### Calculated maximum zone-centre phonon frequency without LO shift and lattice parameter c of crystals of space group R-3c that contain carbon

The table lists the maximum zone-centre phonon frequency without LO shift and lattice parameter c of 7 crystals of space group R-3c that contain carbon, calculated with PBEsol in VASP.

```
crystal  max. phonon at Γ, no LO shift (cm⁻¹)   c (Å)
CdSe3C                                    781  19.847
CaSe3C                                    795  21.332
CdCS3                                     906  18.909
CaCS3                                     920  20.360
CdCO3                                    1389  16.178
ZnCO3                                    1404  14.881
SrCO3                                    1426  18.269
```

Crystals with a higher maximum zone-centre phonon frequency without LO shift tend to have a smaller lattice parameter c. The tendency does not hold for CaSe3C and CdSe3C: the maximum zone-centre phonon frequency without LO shift of CaSe3C is higher (795 cm⁻¹ against 781 cm⁻¹), but its lattice parameter c, 21.332 Å, is larger than that of CdSe3C, 19.847 Å. The maximum zone-centre phonon frequency without LO shift of SrCO3, 1426 cm⁻¹, is the highest in the table, and that of CdSe3C, 781 cm⁻¹, is the lowest.